For 15 crystals of space group P3m1 that contain nitrogen, the transverse speed of sound, longitudinal speed of sound, maximum zone-centre phonon frequency without LO shift and elastic constant C12 were calculated with PET-OMAD-S using UPET 0.3.1. The results are tabulated below.

```
crystal     transverse speed of sound (km/s)  longitudinal speed of sound (km/s)  max. phonon at Γ, no LO shift (cm⁻¹)  C12 (GPa)
TaWN                                   2.330                               5.044                                   561        208
HfTaWN3                                2.631                               5.566                                   608        227
Ta2Nb2CN                               2.653                               5.352                                   648        122
Hf5TaCN5                               3.266                               5.726                                   636        143
TaWMoN3                                3.289                               6.255                                   541        202
Al2GaIn3N6                             3.400                               6.488                                   771        104
HfWCN                                  3.439                               5.948                                   723        142
ZrTa3Nb4N8                             3.893                               6.842                                   659        190
Ti2WCN2                                3.965                               7.134                                   683        151
ZrTi2W3N6                              4.171                               7.122                                   914        165
Sc3GaIn2N6                             4.209                               7.317                                   639        122
Zr2MoC2N                               4.408                               7.723                                   626        154
Al3GaPN3                               4.446                               8.153                                   742        102
InB2N3                                 4.480                               8.135                                  1193        149
TiMoCN                                 4.699                               8.346                                   726        147
```

The transverse speed of sound ranged from 2.330 km/s for TaWN up to 4.699 km/s for TiMoCN. A higher transverse speed of sound tended to go with a higher longitudinal speed of sound in this table.

Against this tendency, the longitudinal speed of sound of Ta2Nb2CN (5.352 km/s) was lower than that of HfTaWN3 (5.566 km/s), even though Ta2Nb2CN had the higher transverse speed of sound (2.653 km/s against 2.631 km/s). Averaged over the 6 crystals that contain tantalum, the transverse speed of sound was 3.010 km/s, against 4.135 km/s for the rest.